### Summary of formation energy and Poisson's ratio across crystals of space group Amm2

Below are formation energy and Poisson's ratio of 14 crystals of space group Amm2. All values come from PET-OMAD-S calculations run in UPET 0.3.1.

| crystal | formation energy (eV/atom) | Poisson's ratio |
|---|---|---|
| GeSnSbCl | −0.1718 | 0.3306 |
| Nb3B2C | −0.3894 | 0.2690 |
| WMoN2 | −0.4282 | 0.3439 |
| Zn4Te2SeS | −0.5344 | 0.2980 |
| La2AlSi | −0.5706 | 0.3374 |
| V6BC3 | −0.5998 | 0.2212 |
| Y2GaSn2Sb | −0.6335 | 0.3368 |
| HfTi3Si8 | −0.6604 | 0.2080 |
| Ca2CdSb | −0.7088 | 0.2617 |
| Ti2Ru3MoSi3 | −0.7249 | 0.3147 |
| Mg3ZnTeSe2S | −0.9530 | 0.3483 |
| Lu3In2Pt3Sn | −1.0024 | 0.3347 |
| TaNbN2 | −1.3581 | 0.2373 |
| Ta3Nb2N5 | −1.3592 | 0.2361 |

The formation energy ranges from −1.3592 eV/atom for Ta3Nb2N5 to −0.1718 eV/atom for GeSnSbCl. Knowing the formation energy of a crystal here says little about its Poisson's ratio. Of the entries, 3 contain nitrogen. Their formation energy averages −1.0485 eV/atom, that of the others −0.6317 eV/atom.